Calculated values of maximum shift of a host atom, outward shift of the neighbours and defect formation energy for a set of gold vacancies

For this table we calculated the maximum shift of a host atom, outward shift of the neighbours and defect formation energy of 10 gold vacancies, using PBE as implemented in the unnamed plane-wave code.

<table>
<tr><th>crystal</th><th>crystal structure</th><th>defect</th><th>max. shift of a host atom (Å)</th><th>mean outward shift of neighbours (Å)</th><th>defect formation energy (eV)</th></tr>
<tr><td>Ga2InAu2</td><td>P6_3/mmc</td><td>Au vacancy, cell of 29 atoms</td><td>0.310</td><td>−0.2</td><td>1.3</td></tr>
<tr><td>La2Au5Pd5</td><td>P-3m1</td><td>Au vacancy (8-fold site), cell of 35 atoms</td><td>0.234</td><td>−0.1</td><td>0.8</td></tr>
<tr><td>MnAu2</td><td>I4/mmm</td><td>Au vacancy, cell of 26 atoms</td><td>0.150</td><td>−0.1</td><td>0.9</td></tr>
<tr><td>CuAuSnBi</td><td>P3m1</td><td>Au vacancy, cell of 35 atoms</td><td>0.141</td><td>−0.1</td><td>0.7</td></tr>
<tr><td>CuAuSn2</td><td>P-6m2</td><td>Au vacancy, cell of 31 atoms</td><td>0.139</td><td>−0.1</td><td>0.8</td></tr>
<tr><td>Au3Pt5</td><td>I4/mmm</td><td>Au vacancy (next to 4 Au and 8 Pt), cell of 31 atoms</td><td>0.113</td><td>−0.1</td><td>0.6</td></tr>
<tr><td>InAu7O4</td><td>C2/m</td><td>Au vacancy (site 4 of 4), cell of 35 atoms</td><td>0.089</td><td>0.0</td><td>−0.4</td></tr>
<tr><td>SrAu5</td><td>P6/mmm</td><td>Au vacancy (8-fold site), cell of 53 atoms</td><td>0.080</td><td>−0.1</td><td>0.7</td></tr>
<tr><td>AgAu7</td><td>Fm-3m</td><td>Au vacancy (next to 2 Ag and 10 Au), cell of 31 atoms</td><td>0.070</td><td>−0.1</td><td>0.5</td></tr>
<tr><td>Au</td><td>hcp</td><td>Au vacancy, cell of 35 atoms</td><td>0.063</td><td>−0.1</td><td>0.4</td></tr>
</table>

There is a general trend in the table for the maximum shift of a host atom to be larger where the defect formation energy is higher. An example that goes the other way: the defect formation energy of the Au vacancy in AgAu7 (0.5 eV) is higher than that of the Au vacancy in InAu7O4 (−0.4 eV), and still the Au vacancy in AgAu7 has a smaller maximum shift of a host atom, 0.070 Å compared with 0.089 Å. At the upper end of the maximum shift of a host atom range is the Au vacancy in Ga2InAu2, with 0.310 Å. At the lower end is the Au vacancy in Au, with 0.063 Å. For the defect energies, the defects are neutral and atoms are taken from or returned to the pure elements.